**Calculated band gaps of crystals of space group C2/m that contain germanium**

Calculated values (PBEsol, GPAW with local orbitals) of the band gaps are tabulated for 11 crystals of space group C2/m that contain germanium. The column of mean atomic mass was obtained from the formula alone.

| crystal | band gap (eV) | mean atomic mass (u) |
|---|---|---|
| GeSn3O8 | 0.657 | 46 |
| HfSi2Ge4SnO16 | 1.923 | 37 |
| ZrSi2GeO8 | 2.704 | 29 |
| Si3GeO8 | 3.498 | 24 |
| Si2GePbO8 | 1.089 | 39 |
| ZrGeO4 | 3.544 | 38 |
| SrZrFe4Ge4 | 0.000 | 69 |
| SrHfFe4Ge4 | 0.000 | 78 |
| HfSi2GeO8 | 3.052 | 36 |
| Ti2SiGe | 0.000 | 49 |
| Si2GeSnO8 | 2.302 | 31 |

A tendency is seen for the mean atomic mass to be lower in crystals whose band gap is larger. An exception is ZrGeO4: its band gap is larger than that of ZrSi2GeO8 (3.544 eV against 2.704 eV), yet its mean atomic mass is higher (38 u against 29 u). Mean band gap: 2.346 eV for the 8 crystals that contain oxygen, 0.000 eV for all others. Calculations like these leave open whether all of the crystals can be made, and some of them exist only on paper.